# Screening crystals that contain oxygen by band gap and effective electron mass

This screening covered 8 crystals that contain oxygen. Their band gap and effective electron mass were computed with r2SCAN in the unnamed code and are collected in the table. The crystal structures used here had been relaxed beforehand with r2SCAN+rVV10. Unlike the other columns, the mean atomic mass comes from the formula alone, not from the calculations.

| crystal | structure | mean atomic mass (u) | band gap (eV) | electron mass (mₑ) |
|---|---|---|---|---|
| W3MoO8 | P-6m2 | 64.62 | 0.41 | 0.631 |
| GeSn3O4 | P4mm | 61.59 | 0.44 | 0.255 |
| ZnCdSn2O4 | P4mm | 59.90 | 1.17 | 0.381 |
| MgSn3O4 | P4mm | 55.55 | 1.20 | 0.472 |
| MgGe4SnO6 | Pmm2 | 44.13 | 0.64 | 0.427 |
| MoO3 | P2_1/m | 35.99 | 2.33 | 1.069 |
| NiIClO8 | R3 | 31.73 | 2.09 | 0.802 |
| NiO2 | CdI2 type | 30.23 | 1.28 | 0.820 |

Crystals with a higher mean atomic mass tend to have a smaller band gap, though not without exceptions. Compare MoO3 and NiO2. The mean atomic mass of MoO3 (35.99 u) is higher than that of NiO2 (30.23 u), but the band gap of MoO3 (2.33 eV) is larger than that of NiO2 (1.28 eV).

Calculations of this kind do not show whether all of these crystals can be made, and some of them exist only on paper.